# Crystals of two elements: maximum atomic spin moments

Here are 13 crystals of two elements with their maximum atomic spin moments. The values come from HSEsol calculations run in VASP. All structures come from an earlier relaxation with PBEsol. The mean atomic mass column isn't a calculated result. It follows directly from the formula.

```
crystal	mean atomic mass (u)	max. spin moment of an atom (μB)
GdZn (CsCl type)	111	7.09
GdS (zinc blende)	95	6.96
Gd2O3 (P-4m2)	72	6.85
MnTe (Cmc2_1)	91	4.39
MnS (NiAs type)	43	4.10
MnZn (CsCl type)	60	3.96
FeF2 (rutile)	31	3.72
CrSe (NiAs type)	65	3.52
FeSe (NiAs type)	67	3.29
VO2 (fluorite)	28	1.21
CoS2 (Pa-3)	41	1.10
VO2 (C2/m)	28	1.08
VO2 (I4_1/amd)	28	1.02
```

There is a rough trend. A higher mean atomic mass usually comes with a larger maximum atomic spin moment. Compare FeSe and MnS: FeSe has a mean atomic mass of 67 u and MnS one of 43 u, so FeSe has the higher mean atomic mass. Its maximum atomic spin moment is smaller, though: 3.29 μB for FeSe, 4.10 μB for MnS.